This entry records surface energy and mean nearest-neighbour distance of 12 films that contain strontium. The values were calculated with PET-OMAD-S, using UPET 0.3.1.

\begin{tabular}{lrrrr}
\hline
crystal & crystal structure & film & surface energy (J/m²) & mean nearest-neighbour distance (Å) \\
\hline
SrGa2CdPd(110) & P4/nmm & 6.6 Å & 0.8 & 2.6859 \\
SrMg2N2(11-20) & P-3m1 & 5.5 Å & 1.5 & 2.1869 \\
BaSrSi4(100) & I-4m2 & 9.0 Å & 0.7 & 2.6145 \\
SrCaF4(11-20) & R-3m & 5.9 Å & 0.6 & 2.3216 \\
Sr2Si(010) & Pnma & 7.7 Å & 0.6 & 3.0271 \\
SrAl2InSb(11-20) & P3m1 & 9.0 Å & 0.5 & 2.8578 \\
SrCuP(11-20) & P6\_3/mmc & 8.3 Å & 1.0 & 2.4844 \\
SrCaO4(100) & I422 & 9.7 Å & 1.0 & 1.8074 \\
SrS(001) & rock salt & 12.0 Å & 0.4 & 2.9490 \\
SrTiO3(100) & I4/mcm & 8.2 Å & 1.1 & 1.9915 \\
SrAu2As2(100) & P4/nmm & 4.5 Å & 0.5 & 2.6466 \\
SrAl2Ga2(010) & Imm2 & 4.5 Å & 0.8 & 2.7295 \\
\hline
\end{tabular}

The largest mean nearest-neighbour distance was found for Sr2Si(010), at 3.0271 Å. The smallest mean nearest-neighbour distance was that of SrCaO4(100), at 1.8074 Å. On the whole, a larger mean nearest-neighbour distance went with a lower surface energy in this table. SrGa2CdPd(110) and SrCaF4(11-20) did not fit the tendency. SrGa2CdPd(110) had the larger mean nearest-neighbour distance, 2.6859 Å against 2.3216 Å, and still the higher surface energy, 0.8 J/m² against 0.6 J/m². A further case was recorded for SrMg2N2(11-20) and SrCaO4(100). Of the two, SrMg2N2(11-20) had the larger mean nearest-neighbour distance, at 2.1869 Å against 1.8074 Å. Its surface energy, however, was higher: 1.5 J/m² for SrMg2N2(11-20) against 1.0 J/m² for SrCaO4(100).